Calculated maximum shift of a host atom, gap between filled and empty levels and defect formation energy for point defects in crystals that contain titanium

This table holds calculated maximum shift of a host atom, gap between filled and empty levels and defect formation energy for 10 point defects in crystals that contain titanium. The method was PBE, and the program was VASP 6.6.1.

```
crystal     crystal structure                                                            defect  max. shift of a host atom (Å)  gap between filled and empty levels (eV)  defect formation energy (eV)
Ti2BrN2Cl                   –                        Cl-on-Br antisite, sheet, cell of 24 atoms                           0.04                                     0.584                        -0.420
Ba2ZrTiO6                P4mm                                  H interstitial, cell of 31 atoms                           0.43                                     0.000                         1.310
TiNiSn           half-Heusler                                      Ni vacancy, cell of 23 atoms                           0.08                                     0.158                         2.158
SrTiO3       cubic perovskite                               Ti-on-Sr antisite, cell of 40 atoms                           0.05                                     0.000                         4.718
TiSnPb2O6                Amm2                               Sn-on-Pb antisite, cell of 30 atoms                           0.18                                     1.713                         0.132
ZrHf2TiO8                Pmm2                         O vacancy (site 8 of 8), cell of 23 atoms                           0.05                                     0.000                         6.357
HfTiO4                   P2_1                         O vacancy (site 4 of 4), cell of 23 atoms                           0.21                                     0.043                         5.014
Ti2SnPb3O9               Cmm2                 Sn-on-Pb antisite (site 2 of 2), cell of 30 atoms                           0.19                                     1.766                         0.085
ZrTi2Pb3O9               Pmm2                         O vacancy (site 2 of 6), cell of 29 atoms                           0.30                                     0.804                         4.610
Ti2NiPtSi2             Pmc2_1  Ti vacancy (next to 4 Ni, 2 Pt, 5 Si and 4 Ti), cell of 23 atoms                           0.16                                     0.000                         3.228
```

Across these crystals, maximum shift of a host atom and gap between filled and empty levels appear unrelated. Split by whether they contain zirconium, the crystals give mean maximum shifts of a host atom of 0.26 Å for the 3 that do and 0.13 Å for the others.

Energies are given for neutral defects, with the pure elements as the source and sink of atoms.